**Results: minimum optical phonon frequency and maximum zone-centre phonon frequency without LO shift of crystals of space group Imm2**

In the table, 8 crystals of space group Imm2 are listed together with their minimum optical phonon frequency and maximum zone-centre phonon frequency without LO shift, obtained from PET-OMat-S calculations performed in UPET.

```
crystal     min. optical phonon at Γ (cm⁻¹)  max. phonon at Γ, no LO shift (cm⁻¹)
SnPb4Te4Se                           -39.58                                118.38
Cd2SnTeS2                            -77.01                                181.97
Ni2PdPt2                              68.25                                220.67
Ge3TeSeS                             -99.81                                230.72
AlCo2Cu2                             133.63                                316.14
ZrHfNb3N5                           -154.60                                565.30
Hf2WSiO8                            -225.61                                805.61
Si2GeSnC2                             88.53                                843.97
```

When the minimum optical phonon frequency is compared with the maximum zone-centre phonon frequency without LO shift across the table, no systematic trend emerges. The lowest minimum optical phonon frequency was calculated for Hf2WSiO8, -225.61 cm⁻¹, whereas AlCo2Cu2 reaches the highest minimum optical phonon frequency in the set, 133.63 cm⁻¹. Imaginary phonon frequencies are listed in the table as negative numbers. Where such a value appears, the structure is not stable in the form given.